**Calculated minimum direct gaps of crystals with the rock-salt structure**

The 10 crystals with the rock-salt structure in the table below were treated with WC in FLEUR, and their calculated minimum direct gaps are listed. Prior to these calculations, all structures were relaxed with r2SCAN. The mean atomic mass given in the table is derived from the composition alone and is not a result of the calculations.

\begin{tabular}{lrr}
\hline
crystal & mean atomic mass (u) & minimum direct gap (eV) \\
\hline
BaO & 76.7 & 1.9 \\
GaN & 41.9 & 2.7 \\
PbSe & 143.1 & 0.3 \\
CaO & 28.0 & 3.9 \\
MgO & 20.2 & 4.8 \\
BN & 12.4 & 5.8 \\
NaCl & 29.2 & 5.1 \\
PbS & 119.6 & 0.3 \\
NaF & 21.0 & 6.5 \\
CsF & 76.0 & 5.7 \\
\hline
\end{tabular}

In general, the mean atomic mass tends to be lower where the minimum direct gap is larger. This tendency is not without exceptions. CsF has a larger minimum direct gap than CaO (5.7 eV against 3.9 eV), yet its mean atomic mass is higher (76.0 u against 28.0 u). Although their minimum direct gaps are nearly equal, at 5.8 eV for BN and 5.7 eV for CsF, the two crystals differ markedly in mean atomic mass: 12.4 u against 76.0 u.